The table below lists the band gap and effective electron mass of 6 single layers, all calculated with vdW-DF-cx in SIESTA 5.4.2. These runs start from structures that PBE+D3(BJ) had already relaxed.

```json
[
  {"crystal": "WMoSeS3", "band gap (eV)": 1.80, "electron mass (mₑ)": 0.456},
  {"crystal": "In2SeS", "band gap (eV)": 1.80, "electron mass (mₑ)": 0.215},
  {"crystal": "Bi2Te3", "band gap (eV)": 1.15, "electron mass (mₑ)": 0.097},
  {"crystal": "Bi2Sb2Te5Se", "band gap (eV)": 0.92, "electron mass (mₑ)": 0.103},
  {"crystal": "Sc2Te3", "band gap (eV)": 0.47, "electron mass (mₑ)": 0.475},
  {"crystal": "BiSbTeSe2", "band gap (eV)": 0.97, "electron mass (mₑ)": 0.106}
]
```

I don't see any clear relation between effective electron mass and band gap in this table. Splitting the table: 3 crystals contain bismuth, and their mean effective electron mass is 0.102 mₑ, against 0.382 mₑ for the remaining ones. The effective electron mass runs from 0.097 mₑ for Bi2Te3 up to 0.475 mₑ for Sc2Te3.